The table lists volume per atom and density for 7 crystals that contain silver, calculated with PBEsol in CP2K. The column of mean atomic mass follows directly from each formula.

```
crystal,structure,volume per atom (Å³),density (g/cm³),mean atomic mass (u)
AgMo3,P2/m,15.9,10.363,98.93
BaScAg2Sb4,P4mm,26.3,6.980,110.63
CsIn2Ag2As3,P-4m2,26.6,6.275,100.38
Rb2AgBiF6,Fm-3m,20.0,4.987,60.18
RbAg3Cl4,Pm-3m,23.9,4.780,68.86
Al4Ag,I4/mmm,16.4,4.364,43.16
Al2Ag2SeS3,C2,21.7,4.247,55.61
```

The highest density belongs to AgMo3 (10.363 g/cm³), the lowest to Al2Ag2SeS3 (4.247 g/cm³). The density is mostly higher where the mean atomic mass is higher. BaScAg2Sb4 and AgMo3 break the pattern. The mean atomic mass of BaScAg2Sb4 is higher (110.63 u against 98.93 u), but its density is lower (6.980 g/cm³ against 10.363 g/cm³). Density is mean atomic mass over volume per atom. For BaScAg2Sb4 the heavier atoms are outweighed by a larger volume per atom (26.3 Å³ against 15.9 Å³ for AgMo3), so BaScAg2Sb4 is the less dense of the two.